Crystals of space group I4/mmm: formation energy and elastic constant C12

The formation energy and elastic constant C12 given here for 8 crystals of space group I4/mmm are computed values. They come from PET-MAD-S 1.6 calculations carried out with UPET. Unlike the other columns, the mean atomic mass is not computed. It is fixed by the composition.

```
crystal    mean atomic mass (u)  formation energy (eV/atom)  C12 (GPa)
Pt4Ru                     176.3                       0.004      167.4
Nb7Mo                      93.3                      -0.021      113.5
Ta2Mo5                    120.2                      -0.133      105.9
Ag3Cl2F                    68.9                      -0.806       47.3
BaSn2P2                    87.3                      -0.275       31.1
Zn3Te2S                    80.6                      -0.367       30.4
K2ZnCl2F2                  36.1                      -2.287        7.8
Rb2CdI4                   113.0                      -1.412        1.4
```

Of all crystals listed, Pt4Ru has the highest elastic constant C12 (167.4 GPa). Rb2CdI4 has the lowest elastic constant C12 (1.4 GPa). Sorting by elastic constant C12 roughly sorts the crystals by formation energy as well. Where the elastic constant C12 is higher, the formation energy is usually higher. Compare Ag3Cl2F with BaSn2P2. The elastic constant C12 is 47.3 GPa for Ag3Cl2F and 31.1 GPa for BaSn2P2. The formation energy, however, is -0.806 eV/atom for Ag3Cl2F and -0.275 eV/atom for BaSn2P2, so that of Ag3Cl2F is lower.